# Crystals of three elements: mean nearest-neighbour distance and formation energy

We calculated the mean nearest-neighbour distance and formation energy of 9 crystals of three elements. The method was LDA, and the program was VASP. The column for mean atomic mass needs no calculation. The formula of each crystal determines it.

| crystal | structure | mean nearest-neighbour distance (Å) | mean atomic mass (u) | formation energy (eV/atom) |
|---|---|---|---|---|
| Fe5Co6Pt | Pmmm | 2.383 | 69.0 | 0.0304 |
| Sc3GaO6 | R32 | 2.007 | 30.1 | -3.4807 |
| LuYO3 | P3m1 | 2.206 | 62.4 | -4.0268 |
| GaInS3 | R3c | 2.398 | 56.1 | -0.6488 |
| WMo3N4 | P3m1 | 2.138 | 66.0 | -0.7946 |
| TiNi6Si4 | P-6m2 | 2.261 | 46.6 | -0.6873 |
| TiInO3 | R3c | 1.996 | 42.1 | -2.5402 |
| LiRu6P4 | P-6m2 | 2.377 | 67.0 | -0.5749 |
| ZrTiGe2 | Amm2 | 2.627 | 71.1 | -0.6083 |

Crystals with a larger mean nearest-neighbour distance tend to have a higher formation energy. The trend is not strict. An example against the trend is LuYO3. Its mean nearest-neighbour distance of 2.206 Å exceeds the 1.996 Å of TiInO3. Its formation energy of -4.0268 eV/atom is nonetheless lower than that of TiInO3, which is -2.5402 eV/atom. The mean nearest-neighbour distance of ZrTiGe2 is the largest in this set, at 2.627 Å. At the other end, TiInO3 has a mean nearest-neighbour distance of 1.996 Å.